Below are minimum direct gaps for 9 crystals that contain silicon. These are calculated values, obtained with r2SCAN in the unnamed code. Structures were taken from an earlier relaxation with LDA. The atomic mass column is taken from the formula. It was not calculated.

| crystal | mean atomic mass (u) | minimum direct gap (eV) |
|---|---|---|
| MgSiO3 (R-3) | 20 | 7.5 |
| Si5GeN8 (I-4) | 23 | 4.6 |
| Si3Ge3N8 (Imm2) | 30 | 2.8 |
| ZrSiGe2O8 (C2/m) | 33 | 3.2 |
| MgIn2SiO6 (I4/m) | 38 | 1.5 |
| ZnIn2SiO6 (I4/m) | 42 | 1.4 |
| In2CdSiO6 (I4/m) | 47 | 1.1 |
| HfSi2GeSn2N8 (Pm) | 47 | 2.1 |
| SiGe3 (R3m) | 61 | 0.8 |

In most cases, the crystal with the larger minimum direct gap has the lower mean atomic mass. HfSi2GeSn2N8 and ZnIn2SiO6 go against this tendency. HfSi2GeSn2N8 has the larger minimum direct gap of the two (2.1 eV against 1.4 eV). Yet its mean atomic mass is higher: 47 u against 42 u.